## Computed outward shift of the neighbours and defect formation energy, point defects in crystals that contain zinc

Calculated values of outward shift of the neighbours and defect formation energy follow for 10 point defects in crystals that contain zinc. Method: SevenNet-0. Program: SevenNet.

```
crystal     crystal structure                                                     defect  mean outward shift of neighbours (Å)  defect formation energy (eV)
Mg3Zn2CdO6               P3m1          Mg-on-Zn antisite (site 1 of 2), cell of 36 atoms                                −0.017                         −2.32
ZnGeN2                    R3m        N vacancy (next to 1 Ge and 3 Zn), cell of 27 atoms                                 0.024                          0.79
MgZnO2                  P-6m2                        Zn-on-Mg antisite, cell of 32 atoms                                 0.024                          2.65
MgZnCdO3               Cmc2_1  O vacancy (next to 1 Cd, 1 Mg and 2 Zn), cell of 23 atoms                                −0.031                          4.22
Li2ZnSeO               P4/mmm                                O vacancy, cell of 39 atoms                                 0.101                          4.30
MgZn2O3                 I-4m2                 O vacancy (next to 4 Zn), cell of 29 atoms                                −0.218                          4.57
Mg5ZnS6                  Cmmm                 Mg vacancy (site 2 of 3), cell of 23 atoms                                 0.052                          4.64
MgZn5O6                    R3                 Zn vacancy (site 3 of 3), cell of 23 atoms                                 0.292                          5.49
Zn3BeO4                 I-42m                               Be vacancy, cell of 31 atoms                                 0.226                          8.14
ZnSiO3                   C2/m                               Si vacancy, cell of 29 atoms                                 0.209                         11.71
```

The tendency is for the outward shift of the neighbours to be larger in crystals whose defect formation energy is higher. The O vacancy in MgZn2O3 and the N vacancy in ZnGeN2 are an exception. The defect formation energy of the O vacancy in MgZn2O3, 4.57 eV, exceeds that of the N vacancy in ZnGeN2, 0.79 eV, yet the outward shift of the neighbours of the O vacancy in MgZn2O3 is smaller: −0.218 Å against 0.024 Å. Only neutral defects are considered. Atoms added or removed are exchanged with the pure elements.